For this table we took 14 crystals that contain selenium and ran MACE-MPA-0 calculations in MACE to get their Young's modulus and elastic constant C33. The mean atomic mass was simply worked out from each formula and was not part of the calculated results.

```
crystal              Young's modulus (GPa)  mean atomic mass (u)  C33 (GPa)
CsSe2O6 (Fd-3m)                        164                    43      193.1
NiSe (NiAs type)                        62                    69      182.1
MgMnSeS (R3m)                           88                    48      119.5
Zn2TeSe (P3m1)                          57                    84       95.4
Zn4BeSe5 (I-4)                          76                    67       85.8
HgCdSe2 (P4/mmm)                        55                   118       82.0
MgCd2SeS2 (P3m1)                        41                    65       78.8
Zn4TeSe2S (I-42m)                       67                    72       70.3
Mn2TeSe (P3m1)                          37                    79       67.0
Mg5Te4Se (R3m)                          35                    71       65.7
AlInSe3 (R-3c)                          33                    76       63.4
MgZnCd2Se4 (I-4)                        44                    79       56.6
Cd5TeSe4 (I-4m2)                        35                   101       46.7
Cs2Cd3SeN2 (P6/mmm)                     14                    89       29.7
```

There was a rough trend: a higher Young's modulus tended to come with a higher elastic constant C33. Take Zn4BeSe5 and NiSe. Zn4BeSe5 had a higher Young's modulus (76 GPa vs. 62 GPa) but a lower elastic constant C33 (85.8 GPa vs. 182.1 GPa), which went against the trend. Among the 5 crystals that contain cadmium, the average elastic constant C33 was 58.8 GPa, against 104.7 GPa among all the others.